For 9 crystals of space group P-3m1 that contain tellurium, the table lists Debye temperature and lattice parameter a. These are calculated values, obtained with SevenNet-l3i5 in SevenNet 0.13.0.

| crystal | elastic Debye temperature (K) | a (Å) |
|---|---|---|
| PdPtTe2 | 127 | 4.24 |
| Ag3Bi2SbTe6 | 161 | 4.41 |
| Pb3Te2S | 171 | 4.50 |
| In3Te2S | 176 | 4.29 |
| MgMn2Te3 | 181 | 4.25 |
| CdGe2Te3 | 189 | 4.27 |
| Ga3Te2S | 190 | 4.05 |
| ZnCoTe2 | 215 | 4.14 |
| Al3Te2S | 300 | 3.98 |

Of all the crystals here, Al3Te2S has the highest Debye temperature (300 K) and PdPtTe2 the lowest (127 K). There is a general tendency for the lattice parameter a to be smaller where the Debye temperature is higher. There are exceptions, such as In3Te2S compared with PdPtTe2. The Debye temperature is higher for In3Te2S, at 176 K rather than 127 K, and yet the lattice parameter a is larger, at 4.29 Å rather than 4.24 Å. Going down the group in the series Al3Te2S 300 K, Ga3Te2S 190 K, In3Te2S 176 K, the Debye temperature falls at every step.